The band gap and effective hole mass of 16 crystals that contain lead were calculated with PBE, using Quantum ESPRESSO, and are given in the table.

| crystal | band gap (eV) | hole mass (mₑ) |
|---|---|---|
| PbS (rock salt) | 0.5 | 0.147 |
| MgPb2S3 (P-3m1) | 0.3 | 0.216 |
| Mg3Sn2PbSe6 (C2/m) | 0.6 | 0.231 |
| Ge3PbSe3S (R3m) | 0.5 | 0.252 |
| ZnPb3Te3Se (R3m) | 0.6 | 0.554 |
| PbTiO3 (R3m) | 2.5 | 0.579 |
| CdPbSe2 (P3m1) | 1.0 | 0.653 |
| La2TiPbO6 (R-3) | 2.2 | 0.875 |
| MnHgPb2O4 (P4/mmm) | 0.3 | 0.892 |
| LaTaPb2O6 (C2/m) | 2.0 | 0.913 |
| W2Pb6Br3ClO10 (Amm2) | 2.5 | 0.971 |
| BaTiSnPbO6 (Imm2) | 2.5 | 1.050 |
| PbBrCl (P-42_1m) | 2.8 | 1.238 |
| KPb2Br5 (I4/mcm) | 3.0 | 1.491 |
| MoPb2O5 (C2/m) | 3.0 | 2.441 |
| SrLa4PbO8 (Amm2) | 3.0 | 2.820 |

SrLa4PbO8 has the largest effective hole mass at 2.820 mₑ. PbS has the smallest effective hole mass at 0.147 mₑ. Crystals with a larger band gap mostly have a larger effective hole mass, with some exceptions. Compare Mg3Sn2PbSe6 and MnHgPb2O4. Mg3Sn2PbSe6 has a larger band gap (0.6 eV vs 0.3 eV), but its effective hole mass is smaller: 0.231 mₑ vs 0.892 mₑ.